**Calculated lattice parameters a of crystals of the CsCl type**

This table covers 7 crystals of the CsCl type. Their lattice parameters a were calculated with revPBE using the unnamed plane-wave code. The column of mean atomic masses is taken from the formulas and not from the calculations.

```
crystal  mean atomic mass (u)  a (Å)
AlNi                     42.8   2.91
OsSi                    109.2   2.97
CuZn                     64.5   2.99
TiCo                     53.4   3.00
HfPd                    142.5   3.35
AgCl                     71.7   3.50
YHg                     144.7   3.76
```

The lattice parameter a and the mean atomic mass mostly rise together in this table. Against the trend, TiCo combines a larger lattice parameter a than OsSi (3.00 Å versus 2.97 Å) with a lower mean atomic mass (53.4 u versus 109.2 u). Close in lattice parameter a at 2.97 Å and 3.00 Å, OsSi and TiCo stand well apart in mean atomic mass, at 109.2 u and 53.4 u.